The table below covers 9 films with (100) faces and gives the work function and density of states near the Fermi level of each. PBE calculations in VASP supply every value.

```
crystal          crystal structure                     film  work function (eV)  DOS within 0.2 eV of the Fermi level (states/eV per atom)
Sr2TiNbO6(100)                I4/m                   11.3 Å                 3.0                                                       0.27
Ag(100)                       C2/m                    8.8 Å                 4.2                                                       0.33
RuCS(100)                   Pmn2_1                    7.1 Å                 4.7                                                       0.43
ZrHf2TaSi4(100)                  –  11 Å, Ta at the surface                 4.1                                                       0.44
ZnAl2Ni(100)                P2_1/m                    6.2 Å                 4.1                                                       0.46
La2NiS4(100)                I4/mmm                    7.0 Å                 4.9                                                       0.52
TiWO4(100)                   I-4m2                    5.9 Å                 4.4                                                       0.56
Hf3WO8(100)                   Cmmm                    3.4 Å                 6.3                                                       0.97
CoPd(100)                     C2/m                   17.4 Å                 4.9                                                       1.24
```

Sr2TiNbO6(100) shows the smallest work function (3.0 eV), while Hf3WO8(100) shows the largest (6.3 eV). Crystals with a higher density of states near the Fermi level mostly have a larger work function as well. Compare ZnAl2Ni(100) with RuCS(100): ZnAl2Ni(100) has a higher density of states near the Fermi level (0.46 states/eV per atom against 0.43 states/eV per atom), and still its work function is smaller (4.1 eV against 4.7 eV).